Below are 9 crystals that contain niobium with their densities of states near the Fermi level. The values come from PBEsol calculations run in SIESTA. The crystal structures were relaxed beforehand with PBE. The mean atomic mass is taken from the formula of each crystal. It is not a result of the calculations.

| crystal | DOS within 0.2 eV of the Fermi level (states/eV per atom) | mean atomic mass (u) |
|---|---|---|
| TaNbP2 (Pmm2) | 0.2 | 84 |
| TaNbN2 (P3m1) | 0.3 | 75 |
| Ta3Nb3Pb2 (R32) | 1.1 | 154 |
| TiNbAl2Cu4 (P4/mmm) | 0.5 | 56 |
| NbMnBi2 (P-3m1) | 0.5 | 141 |
| Hf2Nb3N5 (R-3m) | 0.4 | 71 |
| Nb2CN (R-3m) | 0.3 | 53 |
| ZrNbPb2O6 (P4/mmm) | 0.4 | 69 |
| Zr2NbO6 (P-3m1) | 0.7 | 41 |

Among these crystals, Ta3Nb3Pb2 has the highest density of states near the Fermi level (1.1 states/eV per atom) and TaNbP2 the lowest density of states near the Fermi level (0.2 states/eV per atom). Between the density of states near the Fermi level and the mean atomic mass, this table shows no clear connection. Of the crystals listed, 3 contain nitrogen. Their mean density of states near the Fermi level is 0.3 states/eV per atom, while the remaining crystals average 0.6 states/eV per atom.